**Calculated density of states near the Fermi level, formation energy and lattice parameter a for crystals of space group F-43m that contain iridium**

We calculated the density of states near the Fermi level, formation energy and lattice parameter a of 17 crystals of space group F-43m that contain iridium with PBEsol in VASP 6.6.1, and the table collects the results.

| crystal | DOS within 0.2 eV of the Fermi level (states/eV per atom) | formation energy (eV/atom) | a (Å) |
|---|---|---|---|
| TaIrWMo | 1.018 | -0.085 | 6.302 |
| SmScIr4 | 2.084 | -0.638 | 7.439 |
| TiAlAgIr | 0.854 | -0.515 | 6.212 |
| TiCu4Ir | 0.795 | -0.166 | 6.661 |
| SrScIr4 | 0.893 | -0.417 | 7.489 |
| TiAlIrW | 1.028 | -0.354 | 6.151 |
| ScTiIr4 | 0.812 | -0.534 | 7.267 |
| SrCaScIrO6 | 0.546 | -2.443 | 7.929 |
| TiCu2Ir | 0.637 | -0.261 | 5.959 |
| LaScIr4 | 0.623 | -0.653 | 7.503 |
| YScIr4 | 0.638 | -0.755 | 7.415 |
| GdScIr4 | 0.642 | -0.740 | 7.427 |
| GdMgIr4 | 0.934 | -0.497 | 7.418 |
| ScHfIr4 | 0.693 | -0.694 | 7.322 |
| TiNbIr4 | 1.321 | -0.288 | 7.215 |
| Li2InIr | 0.312 | -0.257 | 6.233 |
| TiTaIr4 | 1.296 | -0.280 | 7.211 |

Among these crystals, TiCu2Ir has the smallest lattice parameter a, 5.959 Å, while that of SrCaScIrO6 is largest, 7.929 Å. Crystals with a higher formation energy mostly have a smaller lattice parameter a.

For SrScIr4 and ScHfIr4, the formation energy is -0.417 eV/atom and -0.694 eV/atom, and the lattice parameter a is 7.489 Å and 7.322 Å. Here the crystal with the higher formation energy has the larger lattice parameter a, against the tendency. Averaged over the 8 crystals that contain scandium, the lattice parameter a is 7.474 Å. For the remaining crystals the mean is 6.596 Å.